## The calculated degree of spin polarisation near the Fermi level, volume per atom and maximum atomic spin moment of a set of crystals of three elements

What follows is a set of 8 crystals of three elements, with the degree of spin polarisation near the Fermi level, volume per atom and maximum atomic spin moment of each worked out by calculation with PBEsol in VASP 6.6.1.

| crystal | structure | degree of spin polarisation (%) | volume per atom (Å³) | max. spin moment of an atom (μB) |
|---|---|---|---|---|
| ZnCrSe2 | P3m1 | 100 | 22.813 | 3.6 |
| Dy3AlN | Pm-3m | 95 | 21.117 | 4.7 |
| LuInCo2 | Pmma | 56 | 16.615 | 1.3 |
| Eu2CuO4 | I4/mmm | 92 | 12.618 | 6.0 |
| MnZnO2 | P-6m2 | 81 | 11.928 | 4.4 |
| CoNi2Pd | Pmm2 | 78 | 11.607 | 1.8 |
| AlCo3Cu4 | P3m1 | 47 | 11.402 | 1.6 |
| Cr2MoN3 | P-3m1 | 52 | 8.981 | 2.3 |

Where the volume per atom is larger, the degree of spin polarisation near the Fermi level is usually higher as well. The comparison of LuInCo2 with MnZnO2 goes against the trend. With 16.615 Å³ to 11.928 Å³, LuInCo2 has the larger volume per atom, but with 56 % to 81 %, its degree of spin polarisation near the Fermi level is the lower of the two.

A similar volume per atom need not mean a similar degree of spin polarisation near the Fermi level. CoNi2Pd and AlCo3Cu4 are all but level on volume per atom, at 11.607 Å³ and 11.402 Å³, but their degree of spin polarisation near the Fermi level comes to 78 % and 47 % respectively. ZnCrSe2 has the largest volume per atom in the table, 22.813 Å³, and Cr2MoN3 the smallest volume per atom, 8.981 Å³.